### Point defects in crystals that contain gallium: calculated maximum shift of a host atom, outward shift of the neighbours and defect formation energy

The following table summarizes the maximum shift of a host atom, outward shift of the neighbours and defect formation energy calculated for 10 point defects in crystals that contain gallium, where every calculation used SevenNet-0 in SevenNet.

\begin{tabular}{lrrrrr}
\hline
crystal & crystal structure & defect & max. shift of a host atom (Å) & mean outward shift of neighbours (Å) & defect formation energy (eV) \\
\hline
MgScGaO4 & R3m & Sc vacancy, cell of 27 atoms & 0.481 & 0.30 & 12.845 \\
AlGaIn2O6 & P-6m2 & In vacancy, cell of 39 atoms & 0.199 & 0.19 & 7.631 \\
Al3GaP4 & Cm & P vacancy (site 2 of 4), cell of 31 atoms & 0.705 & -0.13 & 3.501 \\
GaIn3As4 & Cm & In vacancy (site 3 of 3), cell of 31 atoms & 0.391 & -0.35 & 1.763 \\
Ga2In2AsP3 & Pmm2 & In-on-As antisite, cell of 32 atoms & 0.201 & 0.13 & 1.529 \\
Ga2In2AsPN2 & Pm & As-on-In antisite (site 4 of 4), cell of 24 atoms & 0.136 & 0.07 & 1.356 \\
GaInP2 & P-4m2 & P-on-Ga antisite, cell of 32 atoms & 0.079 & -0.08 & 1.258 \\
GaInAs2 & R3m & As-on-In antisite, cell of 28 atoms & 0.110 & -0.09 & 0.963 \\
AlGa2In2P5 & R3m & In-on-Ga antisite (site 1 of 2), cell of 30 atoms & 0.140 & 0.14 & 0.387 \\
AlGaCu2S4 & I-4 & Cu vacancy (site 1 of 2), +2.25\% biaxial strain in the (001) plane, cell of 31 atoms & 0.082 & -0.02 & 0.281 \\
\hline
\end{tabular}

The maximum shift of a host atom and the defect formation energy tend to increase together, so that crystals whose maximum shift of a host atom is larger mostly show a higher defect formation energy. For the In vacancy in GaIn3As4 and the In vacancy in AlGaIn2O6 the tendency does not hold. With 0.391 Å, the maximum shift of a host atom of the In vacancy in GaIn3As4 is larger than the 0.199 Å of the In vacancy in AlGaIn2O6, yet its defect formation energy, 1.763 eV, is lower than 7.631 eV. A further exception concerns the In-on-Ga antisite in AlGa2In2P5 and the P-on-Ga antisite in GaInP2: although the In-on-Ga antisite in AlGa2In2P5 has the larger maximum shift of a host atom (0.140 Å against 0.079 Å), its defect formation energy of 0.387 eV is lower than the 1.258 eV found for the P-on-Ga antisite in GaInP2. The maximum shift of a host atom of the In vacancy in AlGaIn2O6 (0.199 Å) is close to that of the In-on-As antisite in Ga2In2AsP3 (0.201 Å), yet the two differ markedly in defect formation energy, with 7.631 eV against 1.529 eV. Averaged over the 7 crystals that contain indium, the maximum shift of a host atom is 0.179 Å, compared with 0.423 Å for the others.

The defects considered here are neutral, with energies given for atoms exchanged with the pure elements.